## Computed values for films that contain niobium: work function and density of states near the Fermi level

The table lists the work function and density of states near the Fermi level of 9 films that contain niobium. The values were calculated with r2SCAN in GPAW. All structures were first relaxed with PBE. The values were then calculated on these structures.

| crystal | crystal structure | film | work function (eV) | DOS within 0.2 eV of the Fermi level (states/eV per atom) |
|---|---|---|---|---|
| NbC(001) | rock salt | 9.0 Å | 3.517 | 0.38 |
| Ti2Nb3C5(001) | – | 11 Å, Ti at the surface | 3.957 | 0.39 |
| NbN(11-20) | WC type | 8.9 Å | 4.155 | 0.52 |
| Hf3NbN4(100) | C2/m | 15.5 Å | 4.189 | 0.40 |
| NbZn3(111) | – | 9 Å, Zn at the surface | 4.260 | 0.62 |
| NbAl2Ni(100) | I-4m2 | 5.7 Å | 4.269 | 0.66 |
| NbGe2(0001) | P6_222 | 6.8 Å | 4.306 | 0.95 |
| Nb2ReMo2(100) | – | 13 Å, Re at the surface | 4.487 | 0.67 |
| Nb2AsP(100) | Imm2 | 10.2 Å | 4.671 | 0.53 |

Most crystals with a larger work function also show a higher density of states near the Fermi level. The tendency does not hold for Nb2AsP(100) and NbAl2Ni(100). The work function of Nb2AsP(100) is larger: 4.671 eV against 4.269 eV. But its density of states near the Fermi level is lower: 0.53 states/eV per atom against 0.66 states/eV per atom. The work function ranges from 3.517 eV for NbC(001) to 4.671 eV for Nb2AsP(100).